Log entry: Poisson's ratio, shear modulus and lattice parameter a of crystals with the cubic Laves structure that contain cobalt

For 8 crystals with the cubic Laves structure that contain cobalt we now have Poisson's ratio, shear modulus and lattice parameter a, calculated at the PET-OMat-S level in UPET. They are all in the table.

```
crystal  Poisson's ratio  shear modulus (GPa)  a (Å)
Co2W                0.28               119.71   6.60
SrCo2               0.39                16.31   7.46
NbCo2               0.27               111.33   6.72
MnCo2               0.35                51.39   6.66
TaCo2               0.27               115.05   6.72
ScCo2               0.32                48.86   6.89
Co2Mo               0.24               125.02   6.60
HfCo2               0.31                72.07   6.86
```

Roughly speaking, shear modulus runs against lattice parameter a: a larger lattice parameter a mostly goes with a lower shear modulus. Compare NbCo2 with MnCo2: lattice parameter a is 6.72 Å and 6.66 Å, shear modulus is 111.33 GPa and 51.39 GPa. So NbCo2 has the larger lattice parameter a but the higher shear modulus.